For 6 crystals that contain titanium, the band gaps were calculated at the PBE0 level using the unnamed plane-wave code. The results are collected in the following table. The mean atomic mass is not a result of the calculations. It follows directly from the chemical formula.

| crystal | structure | band gap (eV) | mean atomic mass (u) |
|---|---|---|---|
| TiS2 | CdI2 type | 1.25 | 37 |
| TiAl | CsCl type | 0.00 | 37 |
| TiSi | zinc blende | 1.23 | 38 |
| BaTiO3 | Amm2 | 4.64 | 47 |
| BaTiO3 | R3m | 4.64 | 47 |
| TiSe | NiAs type | 0.00 | 63 |

The band gap and the mean atomic mass show no clear relation in this table.